Arsenic-doped crystals: maximum gap near the Fermi level and change in volume per atom

The following values of the maximum gap near the Fermi level and change in volume per atom refer to 12 arsenic-doped crystals and were obtained from r2SCAN calculations performed with VASP.

| crystal | crystal structure | defect | max. gap near the Fermi level (eV) | change in volume (%) |
|---|---|---|---|---|
| Mg2Si | antifluorite | As-doped, cell of 24 atoms | 0.23 | -0.057 |
| NaAlTeS | Pmm2 | As-doped, cell of 32 atoms | 0.29 | -1.745 |
| MgCdHg2Se4 | Pmm2 | As-doped, cell of 32 atoms | 0.44 | -0.206 |
| HgS | P3_221 | As-doped, cell of 24 atoms | 0.70 | 0.667 |
| FeS2 | Pnnm | As-doped, cell of 24 atoms | 0.85 | 1.247 |
| GeN2 | Pa-3 | As-doped, cell of 24 atoms | 0.86 | 2.415 |
| Cd3SeS2 | P3m1 | As-doped, cell of 36 atoms | 0.87 | -0.208 |
| GeC | zinc blende | As-doped, cell of 32 atoms | 1.20 | 4.429 |
| Hf3N4 | I-43d | As-doped, cell of 28 atoms | 1.42 | 10.912 |
| Zn2SeS | P-4m2 | As-doped, cell of 32 atoms | 1.84 | 0.770 |
| ZnN2O6 | Pa-3 | As-doped, cell of 36 atoms | 3.29 | 3.743 |
| Al2O3 | R-3c | As-doped, cell of 40 atoms | 4.14 | 2.800 |

The largest change in volume per atom in the table belongs to As-doped Hf3N4 (10.912 %), the smallest to As-doped NaAlTeS (-1.745 %). A tendency can be seen for the maximum gap near the Fermi level to be larger in those crystals whose change in volume per atom is larger. An exception is As-doped HgS compared with As-doped Cd3SeS2: its change in volume per atom is larger, 0.667 % against -0.208 %, yet its maximum gap near the Fermi level, 0.70 eV, is smaller than the 0.87 eV of As-doped Cd3SeS2. A further exception is As-doped Hf3N4, whose change in volume per atom is larger than that of As-doped Al2O3 (10.912 % against 2.800 %), yet whose maximum gap near the Fermi level, at 1.42 eV, is smaller than the 4.14 eV found for As-doped Al2O3. Averaged over the 3 crystals that contain nitrogen, the change in volume per atom is 5.690 %. For the others it is 0.855 %.